## Computed values of change in volume per atom and substitution energy for phosphorus-doped crystals

Using r2SCAN+D3(BJ) in the unnamed code, the change in volume per atom and substitution energy were calculated for 19 phosphorus-doped crystals, and these values make up the table below.

```
crystal,crystal structure,defect,change in volume (%),substitution energy (eV)
SrBi2O6,P-31m,"P-doped, cell of 27 atoms",5.92,2.067
Y2CS,R-3m,"P-doped, cell of 28 atoms",2.20,-2.291
Mo4Te3S5,P3m1,"P-doped, cell of 48 atoms",-0.35,1.543
NbWMo2S8,Pm,"P-doped, cell of 36 atoms",-0.53,1.936
WS2,R3m,"P-doped, cell of 36 atoms",-0.86,1.858
W4Se7S,Pm,"P-doped, cell of 24 atoms",-1.10,1.294
ZrHfTiS6,P3m1,"P-doped, cell of 36 atoms",-1.10,2.953
InSbTe2S,R3m,"P-doped, cell of 35 atoms",-1.72,0.796
ZrPdSn,half-Heusler,"P-doped, cell of 24 atoms",-1.78,0.579
Bi2S2O,Cmme,"P-doped, cell of 30 atoms",-0.45,2.016
Zr2Hf3Se10,P-3m1,"P-doped, cell of 45 atoms",-1.23,2.197
HfSiC2,P3m1,"P-doped, cell of 36 atoms",2.95,-0.747
Hf2PtS6,P-3m1,"P-doped, cell of 36 atoms",-1.62,2.978
In3Te4,R-3m,"P-doped, cell of 28 atoms",-1.16,1.066
Zn2In2S5,R3m,"P-doped, cell of 36 atoms",0.28,2.356
Bi3Se4,R-3m,"P-doped, cell of 28 atoms",-1.13,0.459
HfSn2SeS5,P3m1,"P-doped, cell of 36 atoms",-0.46,1.979
AuSe,C2/m,"P-doped, cell of 24 atoms",-1.48,0.825
W2Mo2TeS7,P3m1,"P-doped, cell of 36 atoms",-0.56,1.770
```

The two ends of the range of change in volume per atom are P-doped SrBi2O6, with the largest change in volume per atom of 5.92 %, and P-doped ZrPdSn, with the smallest change in volume per atom of -1.78 %. There is no clear link between the substitution energy and the change in volume per atom in the data collected here. Among the 3 crystals that contain bismuth, the change in volume per atom averages 1.45 %, whereas the other crystals average -0.53 %. All defects considered here are neutral, and their energies refer to atoms exchanged with the pure elements.